**Crystals of space group P4mm that contain oxygen: mean nearest-neighbour distance, formation energy, band gap and density from calculations**

Each row is one of 13 crystals of space group P4mm that contain oxygen, and the columns give the mean nearest-neighbour distance, formation energy, band gap and density. The numbers are calculated, using PBE+D3(BJ) as implemented in VASP 6.6.1.

| crystal | mean nearest-neighbour distance (Å) | formation energy (eV/atom) | band gap (eV) | density (g/cm³) |
|---|---|---|---|---|
| AlBiO3 | 1.9366 | −2.184 | 1.960 | 8.0 |
| TiBeBi2O6 | 1.8920 | −2.018 | 1.693 | 7.9 |
| Mg3CdO4 | 2.0347 | −1.895 | 0.000 | 4.2 |
| CaZnSn2O4 | 2.1538 | −1.666 | 1.556 | 5.6 |
| LiSbO2 | 1.9926 | −1.590 | 1.276 | 4.8 |
| LiBiO2 | 2.0519 | −1.520 | 1.513 | 7.5 |
| LiAsO2 | 1.9228 | −1.382 | 1.230 | 4.0 |
| GaInO2 | 2.0562 | −1.046 | 0.000 | 5.8 |
| Zn2Cd3Sn3O8 | 2.1662 | −0.983 | 0.000 | 6.1 |
| CdPbO2 | 2.2679 | −0.936 | 1.471 | 8.2 |
| Zn3CdO4 | 2.0521 | −0.932 | 0.000 | 6.4 |
| AgPO2 | 1.9435 | −0.560 | 0.000 | 5.8 |
| InHgO2 | 2.2159 | −0.556 | 0.000 | 8.9 |

In the series LiAsO2 1.230 eV, LiSbO2 1.276 eV, LiBiO2 1.513 eV we swap one element for the next one down its group, and each swap raises the band gap. In general, a larger band gap comes with a lower formation energy in this table, with some exceptions. CdPbO2 and Mg3CdO4 go against the trend. CdPbO2 has the larger band gap of the two (1.471 eV versus 0.000 eV), but its formation energy of −0.936 eV/atom is higher than the −1.895 eV/atom we get for Mg3CdO4. Averaged over the 3 crystals that contain bismuth, the band gap is 1.722 eV. Over the remaining crystals it is 0.553 eV.